Calculations with SCAN in VASP gave the densities of states near the Fermi level of the 6 crystals of space group Cm that contain copper shown below. All structures had been relaxed with PBEsol before these calculations. The mean atomic mass is not a computed result. It follows from the chemical formula.

| crystal | DOS within 0.2 eV of the Fermi level (states/eV per atom) | mean atomic mass (u) |
|---|---|---|
| Tl2Cu2Br3Cl3 | 0.58 | 88 |
| ZrCu | 0.92 | 77 |
| Rb2Cu2Br3Cl3 | 0.63 | 64 |
| Al5Cu4Au | 0.21 | 59 |
| K2Cu2Br3Cl3 | 0.56 | 55 |
| Al5CoCu | 0.41 | 37 |

ZrCu shows the highest density of states near the Fermi level of the set, 0.92 states/eV per atom, and Al5Cu4Au the lowest, 0.21 states/eV per atom. The mean atomic mass and the density of states near the Fermi level broadly increase together across the table. Compare Tl2Cu2Br3Cl3 and ZrCu. The mean atomic mass is higher for Tl2Cu2Br3Cl3 (88 u) than for ZrCu (77 u), while the density of states near the Fermi level is lower for Tl2Cu2Br3Cl3 (0.58 states/eV per atom) than for ZrCu (0.92 states/eV per atom).